The values below are calculated, not measured. They give the band gap and lattice parameter b of 13 crystals of space group Cmm2 that contain selenium, from PBEsol runs in GPAW.

| crystal | band gap (eV) | b (Å) |
|---|---|---|
| Li3TaTe2Se2 | 1.97 | 9.392 |
| TaCu3Se2S2 | 1.64 | 7.951 |
| TaAg3Te2Se2 | 1.27 | 9.024 |
| Na2Cd3Se2S2 | 1.03 | 8.837 |
| ZnCd3Se2S2 | 0.82 | 8.273 |
| Zn3CdTe2Se2 | 0.73 | 8.454 |
| ZnCd3Te2Se2 | 0.50 | 8.761 |
| Zn2Hg3Pb3Se8 | 0.30 | 8.786 |
| Ti2VWSe8 | 0.00 | 8.675 |
| ZrSnSe2S2 | 0.00 | 8.837 |
| TiNbV2Se8 | 0.00 | 8.663 |
| Cu3AsSe2S2 | 0.00 | 7.655 |
| SiGeSn2Se8 | 0.00 | 8.800 |

Knowing the band gap of a crystal here does not tell us much about its lattice parameter b. Group the crystals that contain sulfur. There are 5 of them, with a mean lattice parameter b of 8.311 Å. The others average 8.819 Å.